Below are 6 crystals that contain fluorine. The columns give their band gaps. These values come from PBEsol calculations in VASP. The mean atomic mass is a property of the formula. The calculations do not produce it.

| crystal | structure | band gap (eV) | mean atomic mass (u) |
|---|---|---|---|
| NaF | I4/mmm | 6.12 | 20.99 |
| K8MgZn7F24 | P1 | 4.95 | 31.27 |
| SbS2NF6 | C2/m | 2.60 | 31.39 |
| BaHF | P4/nmm | 4.04 | 52.45 |
| PbF2 | fluorite | 4.30 | 81.73 |
| LaBiS2F | P4/nmm | 0.00 | 86.20 |

Crystals with a higher mean atomic mass mostly have a smaller band gap. This is a tendency, not a strict rule. An exception: PbF2 has a mean atomic mass of 81.73 u, above the 31.39 u of SbS2NF6. Its band gap, 4.30 eV, is larger than the 2.60 eV of SbS2NF6. The band gap ranges from 0.00 eV to 6.12 eV. The low end is LaBiS2F. The high end is NaF.